Crystals that contain tantalum and their density of states near the Fermi level and mean nearest-neighbour distance

This table collects calculated density of states near the Fermi level and mean nearest-neighbour distance for 14 crystals that contain tantalum, obtained with PBE+D3(BJ) as implemented in the unnamed plane-wave code. No calculation is needed for the mean atomic mass, which is determined by the formula.

```json
[
  {"crystal": "TaSnTe2S2", "structure": "P-6m2", "mean atomic mass (u)": 103, "DOS within 0.2 eV of the Fermi level (states/eV per atom)": 0.57, "mean nearest-neighbour distance (Å)": 2.8829},
  {"crystal": "TaGaTe4", "structure": "P2/m", "mean atomic mass (u)": 127, "DOS within 0.2 eV of the Fermi level (states/eV per atom)": 0.51, "mean nearest-neighbour distance (Å)": 2.7796},
  {"crystal": "TaMoTe2Se2", "structure": "P-6m2", "mean atomic mass (u)": 115, "DOS within 0.2 eV of the Fermi level (states/eV per atom)": 0.84, "mean nearest-neighbour distance (Å)": 2.6673},
  {"crystal": "Hf2TaNbGe4", "structure": "Pmmm", "mean atomic mass (u)": 115, "DOS within 0.2 eV of the Fermi level (states/eV per atom)": 0.47, "mean nearest-neighbour distance (Å)": 2.6653},
  {"crystal": "HfTaSe4", "structure": "P-6m2", "mean atomic mass (u)": 113, "DOS within 0.2 eV of the Fermi level (states/eV per atom)": 0.52, "mean nearest-neighbour distance (Å)": 2.6372},
  {"crystal": "ScTaSb2Cl2", "structure": "P2/m", "mean atomic mass (u)": 90, "DOS within 0.2 eV of the Fermi level (states/eV per atom)": 0.49, "mean nearest-neighbour distance (Å)": 2.6347},
  {"crystal": "TaAsCl", "structure": "R3m", "mean atomic mass (u)": 97, "DOS within 0.2 eV of the Fermi level (states/eV per atom)": 0.52, "mean nearest-neighbour distance (Å)": 2.5800},
  {"crystal": "ScTaAs2Cl2", "structure": "P2/m", "mean atomic mass (u)": 74, "DOS within 0.2 eV of the Fermi level (states/eV per atom)": 0.40, "mean nearest-neighbour distance (Å)": 2.5594},
  {"crystal": "TaNbSe3S", "structure": "P3m1", "mean atomic mass (u)": 90, "DOS within 0.2 eV of the Fermi level (states/eV per atom)": 0.85, "mean nearest-neighbour distance (Å)": 2.5517},
  {"crystal": "TaS2", "structure": "P6_3/mmc", "mean atomic mass (u)": 82, "DOS within 0.2 eV of the Fermi level (states/eV per atom)": 0.74, "mean nearest-neighbour distance (Å)": 2.4666},
  {"crystal": "TaFeSe4", "structure": "Cm", "mean atomic mass (u)": 92, "DOS within 0.2 eV of the Fermi level (states/eV per atom)": 0.31, "mean nearest-neighbour distance (Å)": 2.4408},
  {"crystal": "TaS2", "structure": "rutile", "mean atomic mass (u)": 82, "DOS within 0.2 eV of the Fermi level (states/eV per atom)": 0.49, "mean nearest-neighbour distance (Å)": 2.4132},
  {"crystal": "TaGaF5", "structure": "Immm", "mean atomic mass (u)": 49, "DOS within 0.2 eV of the Fermi level (states/eV per atom)": 0.67, "mean nearest-neighbour distance (Å)": 1.9820},
  {"crystal": "TaSbH8", "structure": "Pmmm", "mean atomic mass (u)": 31, "DOS within 0.2 eV of the Fermi level (states/eV per atom)": 0.25, "mean nearest-neighbour distance (Å)": 1.6944}
]
```

At 2.8829 Å, the mean nearest-neighbour distance of TaSnTe2S2 is the largest in the table, while TaSbH8 has the smallest, 1.6944 Å. In general, a higher mean atomic mass goes with a larger mean nearest-neighbour distance in this table, though not in every case. One case against the tendency: TaFeSe4, with a higher mean atomic mass than ScTaAs2Cl2 (92 u against 74 u), has a mean nearest-neighbour distance of 2.4408 Å, which is smaller than the 2.5594 Å of ScTaAs2Cl2.